Here we look at 8 sulfur vacancies. For each one, the table gives the gap between filled and empty levels, defect formation energy and maximum shift of a host atom, calculated with PBEsol using GPAW 26.7.0.

| crystal | crystal structure | defect | gap between filled and empty levels (eV) | defect formation energy (eV) | max. shift of a host atom (Å) |
|---|---|---|---|---|---|
| SbAsTe2S | – | S vacancy, sheet, cell of 34 atoms | 0.133 | 1.162 | 0.19 |
| S | P3_121 | S vacancy, cell of 23 atoms | 0.132 | 1.173 | 0.32 |
| Hf2SnS6 | – | S vacancy (next to 1 Hf and 2 Sn), sheet, cell of 26 atoms | 0.543 | 1.642 | 0.50 |
| B2CS | R3m | S vacancy, cell of 27 atoms | 1.583 | 2.477 | 0.16 |
| Cd5HgS6 | Cm | S vacancy (site 3 of 6), cell of 23 atoms | 1.179 | 2.752 | 0.69 |
| Cd6SeS5 | P3m1 | S vacancy (site 1 of 5), cell of 35 atoms | 0.946 | 2.804 | 0.70 |
| W3SeS5 | – | S vacancy (site 5 of 5), sheet, cell of 26 atoms | 1.223 | 3.197 | 0.08 |
| Li2S | antifluorite | S vacancy, cell of 47 atoms | 1.212 | 4.662 | 0.01 |

Among these crystals, the defect formation energy is highest for the S vacancy in Li2S, where it reaches 4.662 eV. It is lowest for the S vacancy in SbAsTe2S, at 1.162 eV. As a rule, crystals with a larger gap between filled and empty levels also have a higher defect formation energy, though the rule does not hold in every case. We can see an exception when we compare the S vacancy in B2CS with the S vacancy in Cd6SeS5. The S vacancy in B2CS has the larger gap between filled and empty levels (1.583 eV against 0.946 eV), and yet its defect formation energy of 2.477 eV is lower than the 2.804 eV of the S vacancy in Cd6SeS5. For the S vacancy in W3SeS5 the gap between filled and empty levels is 1.223 eV, and for the S vacancy in Li2S it is 1.212 eV, which is very close. The defect formation energy of the two is not close at all: 3.197 eV compared with 4.662 eV. The defect energies below assume that atoms are exchanged with the pure elements. The defects themselves are neutral.